# Table of density of states near the Fermi level, mean nearest-neighbour distance and density for crystals of space group Cmmm

Calculated data: density of states near the Fermi level, mean nearest-neighbour distance and density of 11 crystals of space group Cmmm. Method: PW91. Program: SIESTA.

| crystal | DOS within 0.2 eV of the Fermi level (states/eV per atom) | mean nearest-neighbour distance (Å) | density (g/cm³) |
|---|---|---|---|
| TaSi | 0.42 | 2.60 | 10.9 |
| TiTaN | 0.55 | 2.08 | 10.3 |
| HfSi | 0.47 | 2.72 | 9.6 |
| RhIrO4 | 0.54 | 1.97 | 9.2 |
| RuWO4 | 0.50 | 1.97 | 8.7 |
| TaPF | 0.43 | 2.30 | 7.7 |
| V3Ga | 1.14 | 2.61 | 6.6 |
| TaSnS4 | 0.32 | 2.48 | 5.1 |
| NbPF | 0.46 | 2.30 | 4.8 |
| NbSnS4 | 0.35 | 2.49 | 4.1 |
| VPF | 0.67 | 2.15 | 3.7 |

The density of TaSi is 10.9 g/cm³, the highest here. The density of VPF is 3.7 g/cm³, the lowest here. Density of states near the Fermi level says little about density in this set. No clear pattern shows. The 3 crystals that contain phosphorus have a mean density of 5.4 g/cm³. The others have a mean density of 8.1 g/cm³.